We calculated the Poisson's ratio, Young's modulus and volume per atom of 6 crystals of space group F-43m with PET-OMat-S in UPET, and the table collects the results.

```
crystal,Poisson's ratio,Young's modulus (GPa),volume per atom (Å³)
TiCo4Mo,0.269,271.83,12.06
MnFeCoSn,0.309,185.16,13.25
ZrVMnOs,0.333,208.08,14.92
Li2InPd,0.363,46.55,16.45
MgScTlAg,0.310,69.35,21.02
YMgInAu,0.372,50.15,22.37
```

Of all entries, YMgInAu has the highest Poisson's ratio (0.372) and TiCo4Mo has the lowest (0.269). A larger volume per atom tends to go with a higher Poisson's ratio in this table. For MgScTlAg and ZrVMnOs, the volume per atom is 21.02 Å³ and 14.92 Å³, and the Poisson's ratio is 0.310 and 0.333. Here the crystal with the larger volume per atom has the lower Poisson's ratio, against the tendency.